Volume per atom, elastic constant C33, formation energy and elastic constant C13 across crystals that contain sulfur

For this table we took 9 crystals that contain sulfur and ran SevenNet-0 calculations in SevenNet 0.13.0 to get their volume per atom, elastic constant C33, formation energy and elastic constant C13.

```
crystal            volume per atom (Å³)  C33 (GPa)  formation energy (eV/atom)  C13 (GPa)
Zn6SeSO4 (P-3m1)                   12.3     230.44                      -0.937        107
HfZnCu2S4 (I-42m)                  20.2      82.12                      -0.774         59
NiCu2PbS4 (I-4)                    20.1      63.22                      -0.247         56
MgZn2CdS4 (P3m1)                   22.4     101.60                      -0.895         40
Zn2TeS (P3m1)                      24.8      89.26                      -0.575         36
Cd2SeS (P3m1)                      28.1      75.14                      -0.630         34
CaMnS2 (R3m)                       26.6      72.78                      -1.169         31
Mg3TeS2 (P3m1)                     26.5      72.11                      -1.193         26
RbLiSO (P3m1)                      24.6      44.13                      -0.945         17
```

There was a rough trend: a higher elastic constant C13 tended to come with a higher elastic constant C33. An exception we marked was NiCu2PbS4. Its elastic constant C13 of 56 GPa was higher than the 34 GPa of Cd2SeS, but its elastic constant C33 of 63.22 GPa came out lower than the 75.14 GPa of Cd2SeS. Looking down the elastic constant C33 column, Zn6SeSO4 came out on top with 230.44 GPa, while RbLiSO was at the other end with 44.13 GPa.